The table lists shear modulus, Poisson's ratio, transverse speed of sound and formation energy for 11 crystals of two elements, calculated with PET-OMat-S in UPET.

| crystal | shear modulus (GPa) | Poisson's ratio | transverse speed of sound (km/s) | formation energy (eV/atom) |
|---|---|---|---|---|
| AgAu7 (Fm-3m) | 10.3 | 0.46 | 0.773 | -0.03 |
| CoAu4 (I4/m) | 18.9 | 0.43 | 1.061 | 0.14 |
| NiW (Pmm2) | 74.2 | 0.36 | 2.229 | 0.08 |
| Rb2Bi3 (Fmmm) | 6.4 | 0.34 | 1.027 | -0.27 |
| LaRh5 (P6/mmm) | 59.5 | 0.34 | 2.408 | -0.30 |
| Fe4Ni (I4/m) | 62.9 | 0.32 | 2.787 | 0.02 |
| Nb5P6 (P6_3/mcm) | 54.4 | 0.30 | 3.091 | -0.65 |
| ZrHf3 (P-6m2) | 52.6 | 0.28 | 2.140 | 0.00 |
| Nb2N3 (P-3m1) | 166.8 | 0.26 | 4.852 | -0.77 |
| YZn (CsCl type) | 32.7 | 0.25 | 2.420 | -0.37 |
| TaB2 (P6/mmm) | 200.4 | 0.22 | 4.058 | -0.64 |

With 0.14 eV/atom, CoAu4 tops the table in formation energy. At the bottom is Nb2N3, with -0.77 eV/atom. Broadly, a crystal with a higher formation energy also has a higher Poisson's ratio.

An exception: ZrHf3 has the higher formation energy (0.00 eV/atom against -0.30 eV/atom for LaRh5) but a lower Poisson's ratio (0.28 against 0.34). NiW is another exception: its formation energy is higher than that of AgAu7 (0.08 eV/atom against -0.03 eV/atom), yet its Poisson's ratio is lower (0.36 against 0.46).